For 12 crystals of space group Amm2 that contain phosphorus, the lattice parameter c and bulk modulus were calculated in VASP 6.6.1 at the PBEsol level and are listed below.

\begin{tabular}{lrr}
\hline
crystal & c (Å) & bulk modulus (GPa) \\
\hline
Ga2In2Sb3P & 12.3750 & 51 \\
Ga2In2AsP3 & 11.4856 & 71 \\
B4BiP3 & 9.5531 & 139 \\
Ga4AsP3 & 10.9774 & 81 \\
Ga3BP3N & 10.0525 & 116 \\
Ga2In2SbP3 & 11.7255 & 64 \\
Al2Ga2As3P & 11.2228 & 74 \\
Al2Ga2Sb3P & 11.9353 & 58 \\
AlIn3Sb2P2 & 12.2155 & 56 \\
HfPN3 & 8.7447 & 179 \\
TiPN3 & 8.5020 & 184 \\
Al2In2As3P & 11.6454 & 67 \\
\hline
\end{tabular}

In this set, the order by lattice parameter c runs exactly counter to the order by bulk modulus. The highest bulk modulus in the table belongs to TiPN3 (184 GPa), the lowest to Ga2In2Sb3P (51 GPa). Of the crystals in the table, 3 contain nitrogen. Their mean bulk modulus is 160 GPa, compared with 73 GPa for the remainder.